Each row is one of 20 crystals that contain germanium, and the columns give its longitudinal speed of sound and bulk modulus as calculated with SevenNet-l3i5 using SevenNet.

| crystal | longitudinal speed of sound (km/s) | bulk modulus (GPa) |
|---|---|---|
| LuNbSiGeO8 (I-4m2) | 7.3 | 204.51 |
| ZrGeO4 (Pmn2_1) | 7.7 | 199.10 |
| VFeIrGe (F-43m) | 4.7 | 197.40 |
| ZrGeO4 (P-42_1m) | 7.7 | 193.95 |
| Ni3PtSi3Ge (Pm) | 5.2 | 156.07 |
| Ti2NiPd3Ge3 (Amm2) | 4.9 | 149.11 |
| SiGePb2O8 (Cmm2) | 5.3 | 131.51 |
| Ca2Ge3O8 (C2/m) | 6.7 | 130.02 |
| GeSn2N4 (P2_1/m) | 5.6 | 121.87 |
| Si2Ge3C (I-4m2) | 5.6 | 90.52 |
| Si7Ge (Pmm2) | 7.5 | 88.82 |
| LuMgScGe2 (Cmmm) | 4.3 | 75.71 |
| MgScGe (P6_3/mmc) | 4.9 | 71.41 |
| Si2Ge3Sn (Imm2) | 4.9 | 68.42 |
| GeSeS (P4/mbm) | 4.4 | 64.43 |
| Cd4Si3GeAs4P4 (P1) | 4.5 | 61.63 |
| GeSn (wurtzite) | 3.8 | 55.81 |
| Na4SiGeSO5 (Cm) | 5.3 | 46.40 |
| Ge3SnTe2Se2 (Pm) | 2.7 | 30.51 |
| Sc2GeTe2Se2 (R-3m) | 2.2 | 13.49 |

Where the bulk modulus is higher, the longitudinal speed of sound is usually higher too. Si7Ge and VFeIrGe break the rule: VFeIrGe has a higher bulk modulus (197.40 GPa against 88.82 GPa) and still a lower longitudinal speed of sound (4.7 km/s against 7.5 km/s). LuMgScGe2 is another exception: its bulk modulus is higher than that of Na4SiGeSO5 (75.71 GPa against 46.40 GPa), yet its longitudinal speed of sound is lower (4.3 km/s against 5.3 km/s). With 197.40 GPa and 193.95 GPa, VFeIrGe and ZrGeO4 (P-42_1m) are close in bulk modulus, yet their longitudinal speed of sound is quite different, 4.7 km/s and 7.7 km/s.